## Mean nearest-neighbour distance and surface energy of films with (110) faces that contain antimony from calculation

Calculated mean nearest-neighbour distance and surface energy of 11 films with (110) faces that contain antimony are collected in the table. All values were obtained with PET-OMat-S in UPET.

| crystal | crystal structure | film | mean nearest-neighbour distance (Å) | surface energy (J/m²) |
|---|---|---|---|---|
| InSb(110) | zinc blende | 11.7 Å | 2.864 | 0.35 |
| GeSnSb2(110) | I-42d | 11.5 Å | 2.859 | 0.25 |
| InAlSb2(110) | I-42d | 9.0 Å | 2.733 | 0.44 |
| GaSb(110) | zinc blende | 8.6 Å | 2.681 | 0.44 |
| Li3Sb(110) | Fm-3m | 4.6 Å | 2.658 | 0.48 |
| MnSb4(110) | C2/m | 11.8 Å | 2.644 | 0.64 |
| MgCuSb(110) | half-Heusler | 8.7 Å | 2.624 | 0.73 |
| CoOsSb4(110) | P2/m | 5.6 Å | 2.541 | 0.49 |
| NbFeSb(110) | half-Heusler | 6.2 Å | 2.523 | 1.76 |
| VFeSb(110) | half-Heusler | 8.1 Å | 2.395 | 1.59 |
| Mg2SbN3(110) | Cmc2_1 | 10.2 Å | 2.008 | 1.50 |

Crystals with a higher surface energy tend to have a smaller mean nearest-neighbour distance. NbFeSb(110) departs from this trend. Its surface energy is higher than that of Mg2SbN3(110) (1.76 J/m² against 1.50 J/m²), yet its mean nearest-neighbour distance is larger (2.523 Å against 2.008 Å). The highest surface energy in the set belongs to NbFeSb(110), at 1.76 J/m², while GeSnSb2(110) has the lowest surface energy, at 0.25 J/m².